**Crystals of space group Amm2: Young's modulus, maximum zone-centre phonon frequency without LO shift and Poisson's ratio**

The Young's modulus, maximum zone-centre phonon frequency without LO shift and Poisson's ratio below are computed values. We got them with PET-OMat-S in UPET 0.3.1, for 13 crystals of space group Amm2.

| crystal | Young's modulus (GPa) | max. phonon at Γ, no LO shift (cm⁻¹) | Poisson's ratio |
|---|---|---|---|
| Mg2Cd2TeSeS2 | 41.7 | 329.51 | 0.3444 |
| AlB3Sb4 | 117.4 | 554.61 | 0.2370 |
| MgCo3O4 | 76.6 | 561.37 | 0.3880 |
| Pd2Pt3RuSi3 | 175.0 | 397.04 | 0.3496 |
| YPdC2 | 153.4 | 1404.68 | 0.3050 |
| Ti3WSi8 | 207.1 | 437.50 | 0.2526 |
| MnFeNi9Pt | 226.8 | 273.67 | 0.2989 |
| W3MoSi7Ge | 367.2 | 425.08 | 0.2021 |
| Al2NiCu2Ag3 | 77.3 | 269.92 | 0.3897 |
| Zn3GaNi3Pb | 72.3 | 223.47 | 0.3648 |
| ScNbSi2 | 102.9 | 362.27 | 0.3448 |
| RhRu11 | 435.2 | 259.18 | 0.2521 |
| CuAg3Au2Sn2 | 32.5 | 151.37 | 0.4349 |

The Young's modulus and the Poisson's ratio mostly pull in opposite directions. The crystals with the higher Young's modulus tend to have the lower Poisson's ratio. The trend isn't perfect. Compare MnFeNi9Pt with AlB3Sb4. Young's modulus: 226.8 GPa and 117.4 GPa. Poisson's ratio: 0.2989 and 0.2370. So MnFeNi9Pt has the higher Young's modulus, but its Poisson's ratio is higher. For the Young's modulus, the two ends are RhRu11 at 435.2 GPa and CuAg3Au2Sn2 at 32.5 GPa.